Crystals of space group Pmmm: calculated density and volume per atom

For 8 crystals of space group Pmmm, the density and volume per atom were calculated with PBE using VASP, and the values are given below. The mean atomic mass is included for reference and follows from the formula rather than from the calculations.

```
crystal  density (g/cm³)  volume per atom (Å³)  mean atomic mass (u)
ZrB                 6.17                 13.73                 51.02
TiAl3               3.27                 16.34                 32.20
ZrB2                4.17                 14.96                 37.61
Zr2H3               4.19                 14.69                 37.09
TbHgB4              9.38                 11.88                 67.13
ZrTa3N4            12.90                 11.10                 86.26
NbBiF               7.88                 22.55                106.96
I                   3.78                 55.79                126.90
```

The largest volume per atom in the table is found for I (55.79 Å³), the smallest for ZrTa3N4 (11.10 Å³). Crystals with a larger volume per atom tend to have a lower density.

An exception is found in NbBiF and ZrB2: the volume per atom of NbBiF is larger (22.55 Å³ against 14.96 Å³), yet its density is higher (7.88 g/cm³ against 4.17 g/cm³). Although more room is taken up per atom in NbBiF, its density is higher than that of ZrB2. The reason is that the atoms of NbBiF are heavier on average, at 106.96 u compared with 37.61 u, and density is given by the mean atomic mass over the volume per atom. The mean volume per atom is 13.62 Å³ for the 4 crystals that contain zirconium and 26.64 Å³ for all others. Slightly larger volumes than measured, and hence slightly too low densities, are usually obtained with PBE.